Calculated change in volume per atom and distance to the site's neighbours for niobium-doped crystals that contain oxygen

The table lists change in volume per atom and distance to the site's neighbours for 13 niobium-doped crystals that contain oxygen, calculated with PET-OMat-S in UPET 0.3.1.

```
crystal    crystal structure                      defect  change in volume (%)  mean distance to neighbours (Å)
Ba2ZrHfO6             P4/mmm  Nb-doped, cell of 40 atoms                -0.478                             2.05
HfO2                  P2_1/c  Nb-doped, cell of 24 atoms                -0.206                             2.14
TiWO5                     Cc  Nb-doped, cell of 28 atoms                 1.107                             2.01
MgTiTa2O8                 P2  Nb-doped, cell of 24 atoms                 0.239                             2.02
W3MoO12                 Pmm2  Nb-doped, cell of 32 atoms                 1.088                             1.97
IrO2                P4_2/mnm  Nb-doped, cell of 24 atoms                 1.689                             2.02
TiNiO3                   R-3  Nb-doped, cell of 40 atoms                 1.056                             2.03
ScTa2AlO8               Imm2  Nb-doped, cell of 36 atoms                 0.187                             2.03
HfGeO4                I4_1/a  Nb-doped, cell of 24 atoms                -0.517                             2.19
Sr2TiTaO6               I4/m  Nb-doped, cell of 40 atoms                 0.099                             2.05
Zr4HfO10                I4/m  Nb-doped, cell of 60 atoms                -0.277                             2.16
CaCdMo2O8                I-4  Nb-doped, cell of 24 atoms                 0.178                             1.89
ZrHf3O8                 Amm2  Nb-doped, cell of 24 atoms                -0.788                             2.04
```

Nb-doped HfGeO4 has the largest distance to the site's neighbours (2.19 Å), Nb-doped CaCdMo2O8 the smallest (1.89 Å). As a rule, though not without exceptions, a crystal with a larger change in volume per atom has a smaller distance to the site's neighbours.

The comparison between Nb-doped IrO2 and Nb-doped CaCdMo2O8 breaks the pattern. The change in volume per atom is 1.689 % for Nb-doped IrO2 and 0.178 % for Nb-doped CaCdMo2O8, but the distance to the site's neighbours of Nb-doped IrO2, 2.02 Å, is larger than the 1.89 Å found for Nb-doped CaCdMo2O8. Crystals that contain hafnium, 5 in all, show a mean distance to the site's neighbours of 2.12 Å. For the others the mean is 2.00 Å.